Here are 13 crystals that contain silicon, each with its formation energy and volume per atom as calculated using MACE-MPA-0 in MACE 0.3.16.

```
crystal      structure  formation energy (eV/atom)  volume per atom (Å³)
Co3NiSi4            R3                       -0.58                  10.8
Co5Si3Ge2       P4/mmm                       -0.28                  11.1
Co5Si3Ge2         C2/m                       -0.27                  11.2
GeSiC2             R3m                        0.27                  11.9
Co4SiGe3            Cm                       -0.28                  12.9
Hf3Si3N8            Pm                       -1.23                  13.2
NbV2Si6           C222                       -0.50                  13.3
Ru5Si2Ge          P2/m                       -0.35                  13.4
NiSi2         fluorite                       -0.35                  13.5
Si6Ge3Sn2C5       Imm2                        0.38                  15.6
Zr2SiC            Pmmn                       -0.63                  16.0
Si6GeC              Pm                        0.19                  17.9
ZrSi2Ge3         I-4m2                        0.18                  23.7
```

In this table, the volume per atom does not rise or fall in any consistent way with the formation energy. Of all the crystals here, ZrSi2Ge3 has the largest volume per atom, at 23.7 Å³, and Co3NiSi4 the smallest volume per atom, at 10.8 Å³. The 4 crystals that contain cobalt have a mean volume per atom of 11.5 Å³, against 15.4 Å³ for the rest.